Crystals that contain oxygen: transverse speed of sound, Young's modulus and band gap

Consider 13 crystals that contain oxygen. For each of them, transverse speed of sound, Young's modulus and band gap were calculated with WC, using SIESTA, and the results are collected in the table.

| crystal | transverse speed of sound (km/s) | Young's modulus (GPa) | band gap (eV) |
|---|---|---|---|
| Ti2SnPbO6 (I4mm) | 2.6 | 117.54 | 1.15 |
| TaNbP2O10 (P4mm) | 3.8 | 180.81 | 3.08 |
| Sr3PbO4 (Pm-3m) | 3.0 | 145.67 | 1.60 |
| SrSb2O6 (P-31m) | 2.9 | 115.90 | 2.49 |
| BaZrO3 (cubic perovskite) | 4.0 | 249.98 | 3.06 |
| HfGeO4 (I-4m2) | 2.8 | 146.34 | 2.65 |
| SnO2 (P4_2/mnm) | 3.4 | 206.76 | 0.45 |
| BaTiO3 (cubic perovskite) | 4.3 | 284.21 | 1.73 |
| BaSrO2 (P-6m2) | 2.7 | 111.48 | 2.57 |
| BaTaO3 (cubic perovskite) | 3.4 | 265.94 | 0.00 |
| ScAlO3 (R-3) | 5.0 | 259.27 | 4.50 |
| TiCuO2 (R-3m) | 3.0 | 132.16 | 0.00 |
| CaCuO2 (P4/mmm) | 3.9 | 190.55 | 0.00 |

Next, set transverse speed of sound against Young's modulus. On the whole, the crystals with a higher transverse speed of sound are those with a higher Young's modulus. CaCuO2 runs against this trend. Its transverse speed of sound is higher than that of BaTaO3 (3.9 km/s against 3.4 km/s), yet its Young's modulus is lower (190.55 GPa against 265.94 GPa).

Of all entries, ScAlO3 shows the highest transverse speed of sound (5.0 km/s), while Ti2SnPbO6 shows the lowest (2.6 km/s). If only the 3 crystals that contain strontium are taken, the mean transverse speed of sound is 2.9 km/s. Without them it is 3.6 km/s.